Calculated transverse speed of sound, mean nearest-neighbour distance and bulk modulus of crystals of space group Pm-3m

Here we report calculated transverse speed of sound, mean nearest-neighbour distance and bulk modulus for 20 crystals of space group Pm-3m. All values come from PBE calculations run in VASP 6.6.1.

```
crystal  transverse speed of sound (km/s)  mean nearest-neighbour distance (Å)  bulk modulus (GPa)
LiNi3H4                             3.379                               1.8542               153.4
BaB6                                5.491                               1.9560               144.8
TiO                                 3.252                               2.0409               206.5
ScGa3N4                             4.565                               2.1795               195.4
Ga3InN4                             3.974                               2.2068               185.9
ScRh3B                              3.375                               2.2302               198.0
Hf3TiN4                             3.749                               2.2397               269.9
Ca3ZnO4                             4.327                               2.3664               112.8
Sc4SeN3                             4.913                               2.4021               149.0
Sr3CdF8                             2.436                               2.4593                71.5
Sc3TlC                              3.641                               2.4668                97.5
Ba3CdF8                             1.545                               2.5287                61.8
Ba3CdO4                             2.440                               2.7322                71.3
La3InB                              1.976                               2.8890                45.0
KNa3Cl4                             2.497                               2.9549                21.8
Na4ICl3                             2.160                               2.9755                21.0
Sr4SeS3                             2.853                               3.0625                46.6
Pb4TeS3                             1.923                               3.0840                47.4
La3AlGe                             2.091                               3.0987                38.6
Pb4Te3S                             1.797                               3.2226                40.7
```

Crystals with a larger mean nearest-neighbour distance mostly show a lower bulk modulus, although not every pair need follow this. Compare Hf3TiN4 and LiNi3H4. Hf3TiN4 has the larger mean nearest-neighbour distance, 2.2397 Å against 1.8542 Å, yet the bulk modulus of Hf3TiN4, at 269.9 GPa, is higher than the 153.4 GPa of LiNi3H4. Of the crystals listed, 4 contain nitrogen. Their bulk modulus averages 200.1 GPa, against 86.2 GPa for the remaining ones. The bulk modulus ranges from 21.0 GPa for Na4ICl3 to 269.9 GPa for Hf3TiN4.